### A table of computed density, shear modulus and elastic constant C33 for crystals of two elements

Using PBE in the unnamed plane-wave code, we computed the density, shear modulus and elastic constant C33 of 16 crystals of two elements. The table summarizes these results.

\begin{tabular}{lrrrr}
\hline
crystal & structure & density (g/cm³) & shear modulus (GPa) & C33 (GPa) \\
\hline
SiC7 & P3m1 & 3.4 & 334.0 & 972.4 \\
MnSi2 & I4/mcm & 4.9 & 114.9 & 363.1 \\
Al5Mo & P6\_322 & 4.1 & 95.8 & 270.9 \\
WC & wurtzite & 12.8 & 65.0 & 566.9 \\
ZrTe & WC type & 7.5 & 56.3 & 186.4 \\
Sn3N4 & P31c & 5.6 & 44.2 & 177.3 \\
Ge11C & P3m1 & 5.1 & 44.0 & 165.4 \\
SiO2 & P4\_12\_12 & 2.2 & 41.1 & 46.2 \\
Sn3N4 & P6\_3/m & 5.7 & 34.4 & 241.1 \\
Si2Pb & P3m1 & 5.4 & 31.0 & 104.9 \\
Ga6As & R-3m & 4.8 & 26.8 & 74.6 \\
SiSn7 & P3m1 & 5.2 & 21.6 & 79.6 \\
CdS & P6\_3mc & 4.6 & 17.5 & 87.2 \\
Ag2F & CdI2 type & 8.4 & 17.3 & 183.2 \\
CdTe & wurtzite & 5.5 & 13.0 & 61.8 \\
SnSe2 & I-42d & 4.4 & 6.1 & 21.2 \\
\hline
\end{tabular}

SiC7 has the highest shear modulus in the table, at 334.0 GPa. SnSe2 has the lowest, at 6.1 GPa. In most cases, the crystals with a higher shear modulus also have a higher elastic constant C33.

SiO2 and Ag2F run against this trend. SiO2 has the higher shear modulus (41.1 GPa against 17.3 GPa). Yet its elastic constant C33 is lower (46.2 GPa against 183.2 GPa). We separate the 3 crystals that contain carbon from the rest. Their mean shear modulus is 147.7 GPa, against 40.0 GPa for the others.